### Calculated values: work function and density of states near the Fermi level of films that contain nitrogen

The table lists work function and density of states near the Fermi level for 10 films that contain nitrogen. All values were calculated with LDA in CP2K.

<table>
<tr><th>crystal</th><th>crystal structure</th><th>film</th><th>work function (eV)</th><th>DOS within 0.2 eV of the Fermi level (states/eV per atom)</th></tr>
<tr><td>V2CN(110)</td><td>P4/mmm</td><td>6.2 Å</td><td>4.42</td><td>0.83</td></tr>
<tr><td>ZrTiN(100)</td><td>Pmn2_1</td><td>7.9 Å</td><td>3.29</td><td>0.82</td></tr>
<tr><td>Ti2N(001)</td><td>I4_1/amd</td><td>6.5 Å</td><td>3.74</td><td>0.71</td></tr>
<tr><td>In5As3N2(001)</td><td>–</td><td>14 Å, N at the surface</td><td>4.86</td><td>0.69</td></tr>
<tr><td>VN(11-20)</td><td>WC type</td><td>6.8 Å</td><td>4.45</td><td>0.65</td></tr>
<tr><td>VMoN2(10-10)</td><td>P-3m1</td><td>7.3 Å</td><td>4.97</td><td>0.62</td></tr>
<tr><td>TiN(110)</td><td>rock salt</td><td>5.9 Å</td><td>3.60</td><td>0.48</td></tr>
<tr><td>Ti5VN6(100)</td><td>C2/m</td><td>6.3 Å</td><td>3.22</td><td>0.44</td></tr>
<tr><td>ZrN(001)</td><td>rock salt</td><td>9.2 Å</td><td>2.56</td><td>0.43</td></tr>
<tr><td>Al3B2N5(001)</td><td>–</td><td>10 Å, B at the surface</td><td>7.40</td><td>0.10</td></tr>
</table>

Knowing the work function of a crystal here says little about its density of states near the Fermi level. The mean work function is 3.46 eV for the 4 crystals that contain titanium and 4.78 eV for the rest.